# Table of minimum optical phonon frequency, Fermi velocity and density of states near the Fermi level, crystals of space group F-43m

The table below lists minimum optical phonon frequency, Fermi velocity and density of states near the Fermi level for 14 crystals of space group F-43m, calculated with PBEsol in VASP.

| crystal | min. optical phonon at Γ (cm⁻¹) | mean Fermi velocity (×10⁵ m/s) | DOS within 0.2 eV of the Fermi level (states/eV per atom) |
|---|---|---|---|
| NiCu2Pt | 145.3 | 2.21 | 0.98 |
| AlCoCuRh | 187.9 | 2.46 | 1.03 |
| TaCoW2 | 143.6 | 2.82 | 0.80 |
| TiAlIrW | 123.5 | 3.23 | 1.03 |
| AlAgPtRu | 137.4 | 3.35 | 0.92 |
| Fe2CoGe | 216.9 | 3.78 | 0.48 |
| MnNiAuGe | 79.0 | 4.80 | 0.58 |
| Na2AlIn | 131.8 | 6.37 | 0.20 |
| LiMgAuSn | 103.0 | 7.96 | 0.18 |
| LiInPtSn | 93.4 | 8.42 | 0.27 |
| Zn2AuGe | 65.5 | 9.66 | 0.46 |
| MgCuPdSn | 93.3 | 11.06 | 0.25 |
| Cd2AuSn | 41.8 | 11.26 | 0.49 |
| InCu2Au | 103.1 | 12.82 | 0.26 |

Minimum optical phonon frequency ranges from 41.8 cm⁻¹ for Cd2AuSn to 216.9 cm⁻¹ for Fe2CoGe. In most cases, the crystal with the higher Fermi velocity has the lower minimum optical phonon frequency.

Compare InCu2Au with MnNiAuGe: Fermi velocity 12.82 ×10⁵ m/s against 4.80 ×10⁵ m/s, so InCu2Au has the higher Fermi velocity. Its minimum optical phonon frequency, 103.1 cm⁻¹, is still higher than the 79.0 cm⁻¹ of MnNiAuGe. Splitting the table, the 3 crystals that contain cobalt average 182.8 cm⁻¹ in minimum optical phonon frequency, against 101.6 cm⁻¹ for all others. These results don't establish that all the crystals can be made. A few exist only on paper.